Calculated band gap, mean nearest-neighbour distance, ionisation energy and in-plane Young's modulus for sheets that contain bromine

The table below lists the band gap, mean nearest-neighbour distance, ionisation energy and in-plane Young's modulus of 9 sheets that contain bromine, all calculated with r2SCAN in the unnamed code.

| crystal | band gap (eV) | mean nearest-neighbour distance (Å) | ionisation energy (eV) | in-plane Young's modulus (N/m) |
|---|---|---|---|---|
| Ge2BrN | 1.112 | 2.1531 | 5.288 | 57.3 |
| Sn2BrN | 0.727 | 2.3678 | 5.405 | 58.3 |
| Pb2BrN | 1.275 | 2.4464 | 5.989 | 42.2 |
| NiBr2 | 1.850 | 2.5466 | 6.664 | 50.3 |
| CoBr2 | 1.532 | 2.5890 | 6.685 | 36.8 |
| CdBr2 | 3.971 | 2.7936 | 7.633 | 26.4 |
| Cd2PbBr6 | 3.838 | 2.8318 | 7.241 | 22.2 |
| CdPb2Br6 | 3.479 | 2.8626 | 7.201 | 17.9 |
| PbBr2 | 3.175 | 3.0566 | 7.278 | 14.8 |

The mean nearest-neighbour distance ranges from 2.1531 Å for Ge2BrN up to 3.0566 Å for PbBr2. The mean nearest-neighbour distance and the in-plane Young's modulus mostly move in opposite directions here, with a larger mean nearest-neighbour distance usually meaning a lower in-plane Young's modulus. An example that does not fit is Sn2BrN, whose mean nearest-neighbour distance of 2.3678 Å is larger than the 2.1531 Å of Ge2BrN, while its in-plane Young's modulus, at 58.3 N/m, is higher than the 57.3 N/m of Ge2BrN.